# The volume per atom, density and lattice parameter b of crystals of space group P2_1/m that contain selenium

Calculations with rVV10 in the unnamed plane-wave code give the volume per atom, density and lattice parameter b of the 8 crystals of space group P2_1/m that contain selenium listed in the table below. The mean atomic mass needs no calculation of this kind, since the formula determines it.

| crystal | volume per atom (Å³) | mean atomic mass (u) | density (g/cm³) | b (Å) |
|---|---|---|---|---|
| PbSeO3 | 16.3 | 66.8 | 6.8 | 5.6115 |
| ZrTiSe2S2 | 22.9 | 60.2 | 4.4 | 3.6460 |
| Ge2SeS | 23.6 | 64.1 | 4.5 | 3.8335 |
| GeSnSe2 | 27.1 | 87.3 | 5.4 | 4.1017 |
| Sn3Se3S | 27.5 | 89.3 | 5.4 | 4.0605 |
| MoSe3 | 27.8 | 83.2 | 5.0 | 4.6664 |
| GePbSe2 | 27.9 | 109.4 | 6.5 | 4.1978 |
| HfIn2Se3 | 28.4 | 107.5 | 6.3 | 3.9151 |

A higher mean atomic mass mostly goes together with a larger volume per atom in this table, although some crystals depart from this. PbSeO3 is an exception: its mean atomic mass is higher than that of ZrTiSe2S2 (66.8 u against 60.2 u), yet its volume per atom is smaller, 16.3 Å³ against 22.9 Å³.